## Calculated maximum gap near the Fermi level and maximum atomic spin moment for point defects in crystals that contain silicon

The table lists 7 point defects in crystals that contain silicon with their maximum gap near the Fermi level and maximum atomic spin moment. All values were calculated with TASK in GPAW. The crystal structures had been relaxed beforehand with r2SCAN.

<table>
<tr><th>crystal</th><th>crystal structure</th><th>defect</th><th>max. gap near the Fermi level (eV)</th><th>max. spin moment of an atom (μB)</th></tr>
<tr><td>NaLiSiH6</td><td>F-43m</td><td>H vacancy, cell of 35 atoms</td><td>1.736</td><td>0.16</td></tr>
<tr><td>SiN2</td><td>Pa-3</td><td>Sb-doped, cell of 24 atoms</td><td>3.203</td><td>0.25</td></tr>
<tr><td>HfSiC2</td><td>R3m</td><td>Hf vacancy, cell of 27 atoms</td><td>0.602</td><td>0.29</td></tr>
<tr><td>SiO2</td><td>P4_2/mnm</td><td>P-doped, cell of 24 atoms</td><td>3.471</td><td>0.43</td></tr>
<tr><td>SiGe</td><td>zinc blende</td><td>Nb-doped, cell of 54 atoms</td><td>0.695</td><td>0.87</td></tr>
<tr><td>SiS2</td><td>I-42d</td><td>Ni-doped, cell of 24 atoms</td><td>2.902</td><td>1.04</td></tr>
<tr><td>SiC</td><td>P6_3mc</td><td>W-doped, cell of 32 atoms</td><td>1.454</td><td>1.38</td></tr>
</table>

At the top of the range lies P-doped SiO2, with a maximum gap near the Fermi level of 3.471 eV. At the bottom lies the Hf vacancy in HfSiC2, with 0.602 eV. Here the maximum gap near the Fermi level does not follow the maximum atomic spin moment in any clear way.